Here are 6 crystals that contain tellurium with their elastic constant C13, elastic constant C44, Poisson's ratio and volume per atom. The values were calculated with SevenNet-0, using SevenNet.

| crystal | C13 (GPa) | C44 (GPa) | Poisson's ratio | volume per atom (Å³) |
|---|---|---|---|---|
| Hg3TeS2 (P3m1) | 31.8 | 6.90 | 0.397 | 30.21 |
| In2TeSe (P4/mmm) | 27.9 | 7.48 | 0.371 | 28.79 |
| ThGeTe (I4/mmm) | 59.0 | 30.73 | 0.329 | 27.48 |
| Zn7HgTe2S6 (P3m1) | 39.3 | 16.60 | 0.351 | 23.27 |
| Zr2TeC (P6_3/mmc) | 87.4 | 72.01 | 0.276 | 18.48 |
| NiTe (NiAs type) | 83.5 | 5.63 | 0.449 | 18.48 |

The elastic constant C13 is highest for Zr2TeC (87.4 GPa) and lowest for In2TeSe (27.9 GPa). The elastic constant C13 and the volume per atom mostly move in opposite directions here, with a higher elastic constant C13 usually meaning a smaller volume per atom. An example that does not fit is Hg3TeS2, whose elastic constant C13 of 31.8 GPa is higher than the 27.9 GPa of In2TeSe, while its volume per atom, at 30.21 Å³, is larger than the 28.79 Å³ of In2TeSe.